The band gaps of 11 crystals that contain bismuth follow. They were calculated with PySCF, using PBE+D3. The geometries come from an earlier relaxation with PBE+D3(BJ). The mass column needs no calculation. The formula fixes it.

```
crystal,band gap (eV),mean atomic mass (u)
Bi3SbS6 (R3m),0.5,94
BiAsS2I2 (Pmc2_1),1.4,100
BiSbS2I2 (Pmc2_1),1.5,108
BiBr3 (P-31m),2.6,112
BiSb3Te4Se2 (Pm),0.2,124
AuBiAsBr (R3m),0.4,140
Bi3SbTe5Se (Pm),0.2,147
Bi4Se3 (C2/m),0.0,153
Bi2Te3 (R-3m),0.2,160
Bi8Te5Se (P2/m),0.0,171
Bi4Te3 (C2/m),0.0,174
```

Crystals that contain tellurium: 5 entries, mean band gap 0.1 eV. All others: mean band gap 1.1 eV. As a rule, the mean atomic mass is lower where the band gap is larger. The rule is not strict. An exception: BiBr3 has a larger band gap than Bi3SbS6 (2.6 eV against 0.5 eV). Its mean atomic mass is higher all the same (112 u against 94 u).